Point defects in crystals that contain nickel: maximum atomic spin moment and density of states near the Fermi level

Below are the maximum atomic spin moment and density of states near the Fermi level of 14 point defects in crystals that contain nickel. The calculations used PBEsol as implemented in VASP.

| crystal | crystal structure | defect | max. spin moment of an atom (μB) | DOS within 0.4 eV of the Fermi level (states/eV per atom) |
|---|---|---|---|---|
| MgGaNi2 | Heusler | Mn-doped, cell of 32 atoms | 3.23 | 0.581 |
| Mn2Fe2CoNi11 | Pmmm | Cu-doped, cell of 32 atoms | 3.14 | 1.051 |
| CoNiPt2 | Cmmm | 25% Fe | 2.98 | 1.236 |
| FeNi3 | Cu3Au type | 11.1% Ti | 2.86 | 0.883 |
| Fe7Co4Ni3 | P4/mmm | 7.14% Zn | 2.73 | 0.999 |
| Fe2Co3Ni3 | P4mm | 16.7% Zn | 2.65 | 0.912 |
| Fe2Ni | Immm | Zn-doped, cell of 27 atoms | 2.55 | 1.013 |
| CoNi | P4/mmm | 25% Fe | 2.52 | 1.100 |
| CoNi9Pd2 | P4/mmm | Ni vacancy (site 2 of 4), cell of 47 atoms | 1.79 | 1.429 |
| Ni7Ag | Fm-3m | 14.3% Co | 1.70 | 1.468 |
| Ni2Pd | Immm | 25% Pt | 0.79 | 1.485 |
| Ni | fcc | Cd-doped, cell of 27 atoms | 0.65 | 1.506 |
| Al4CoNi3 | Im-3m | Al vacancy, cell of 31 atoms | 0.60 | 0.526 |
| NiAg2O2 | R-3m | 25% N | 0.33 | 0.343 |

In this table the maximum atomic spin moment and the density of states near the Fermi level show no clear relation. Cd-doped Ni has the highest density of states near the Fermi level in the table, 1.506 states/eV per atom, and NiAg2O2 with 25% N has the lowest density of states near the Fermi level, 0.343 states/eV per atom.